### Defect formation energy and density of states near the Fermi level for a set of point defects in crystals that contain hafnium

Calculations with PBE, carried out in VASP, yielded the defect formation energy and density of states near the Fermi level of the 15 point defects in crystals that contain hafnium shown in the table.

```
crystal     crystal structure                                                                      defect  defect formation energy (eV)  DOS within 0.4 eV of the Fermi level (states/eV per atom)
HfTa3C4                  R-3m  Hf-on-Ta antisite, +3% biaxial strain in the (111) plane, cell of 32 atoms                        −1.045                                                        0.3
Hf                        hcp                                            B interstitial, cell of 37 atoms                        −0.555                                                        0.9
Zr2HfTiN4                Pmm2                                         Zr-on-Ti antisite, cell of 32 atoms                        −0.402                                                        0.3
ZrHf3N4                 Pm-3m                                         Zr-on-Hf antisite, cell of 32 atoms                        −0.084                                                        0.3
Zr3HfN4                I4/mmm                                         Zr-on-Hf antisite, cell of 32 atoms                        −0.040                                                        0.3
Hf2TiCN2                 Imm2                           Ti-on-Hf antisite (site 2 of 2), cell of 30 atoms                         0.279                                                        0.3
HfC                    I4/mmm        C vacancy, −0.8% biaxial strain in the (001) plane, cell of 31 atoms                         1.360                                                        0.2
ZrHfH4                   C2/m                                                Zr vacancy, cell of 23 atoms                         2.429                                                        0.2
ZrHfTiN3                 Imm2                                                Hf vacancy, cell of 29 atoms                         2.508                                                        0.3
HfNbN2                  P-6m2                                                 N vacancy, cell of 35 atoms                         2.824                                                        0.4
HfTi2NbN4                P3m1                                                Nb vacancy, cell of 31 atoms                         3.181                                                        0.4
Zr4HfCN4                   Cm                                   N vacancy (site 4 of 4), cell of 29 atoms                         3.183                                                        0.3
ZrHf3Nb2N6               P3m1                                   N vacancy (site 1 of 6), cell of 35 atoms                         3.239                                                        0.3
HfWO4                  P4/mmm                                           Cu interstitial, cell of 25 atoms                         4.768                                                        0.5
Zr4HfC2N3                  Cm                                           Zr interstitial, cell of 31 atoms                        10.627                                                        0.3
```

Among the crystals listed, the Zr interstitial in Zr4HfC2N3 has the highest defect formation energy, at 10.627 eV, and the Hf-on-Ta antisite in HfTa3C4 the lowest, at −1.045 eV. The density of states near the Fermi level and the defect formation energy vary largely independently of each other in the table.

Neutral defects are assumed throughout, and their energies are referred to the pure elements, with which atoms are exchanged.